Calculated values of band gap, ionisation energy and electron affinity across films with (11-20) faces

For 14 films with (11-20) faces, we report the band gap, ionisation energy and electron affinity as obtained from calculations with WC, run in GPAW 26.7.0. Structural relaxation was done in a separate, earlier step with PBEsol, and the values here were computed on the resulting structures.

| crystal | crystal structure | film | band gap (eV) | ionisation energy (eV) | electron affinity (eV) |
|---|---|---|---|---|---|
| SrAl2Si2(11-20) | P-3m1 | 8.4 Å | 0.40 | 3.65 | 3.242 |
| BaCaS2(11-20) | R-3m | 8.5 Å | 2.06 | 4.15 | 2.092 |
| Li3AgPCl(11-20) | R3m | 14.2 Å | 1.50 | 4.32 | 2.817 |
| ScAlN2(11-20) | P3m1 | 6.7 Å | 2.30 | 4.42 | 2.118 |
| SiC2(11-20) | P-3m1 | 4.4 Å | 0.17 | 4.62 | 4.452 |
| InTlS2(11-20) | R-3m | 5.8 Å | 0.78 | 4.73 | 3.950 |
| LiCuBrCl(11-20) | P3m1 | 5.8 Å | 2.42 | 4.75 | 2.326 |
| Al2SbP(11-20) | R3m | 10.3 Å | 0.37 | 4.86 | 4.495 |
| GaInSb2(11-20) | P3m1 | 4.5 Å | 1.32 | 4.93 | 3.612 |
| AlSb(11-20) | wurtzite | 8.7 Å | 1.29 | 4.96 | 3.664 |
| AlGaPN(11-20) | P3m1 | 8.6 Å | 1.09 | 4.97 | 3.880 |
| Mg3HgTe2S2(11-20) | P3m1 | 8.6 Å | 1.83 | 5.54 | 3.711 |
| MgCdSe2(11-20) | R3m | 6.4 Å | 2.00 | 5.82 | 3.828 |
| KBrO3(11-20) | R3m | 14.8 Å | 3.87 | 6.46 | 2.592 |

In general, the band gap runs against the electron affinity: where the electron affinity is larger, the band gap is usually smaller. An example that runs the other way is MgCdSe2(11-20), whose electron affinity of 3.828 eV is larger than the 3.242 eV of SrAl2Si2(11-20), while its band gap, 2.00 eV, is larger than the 0.40 eV found for SrAl2Si2(11-20). Among the crystals listed, the largest band gap belongs to KBrO3(11-20) (3.87 eV) and the smallest band gap to SiC2(11-20) (0.17 eV).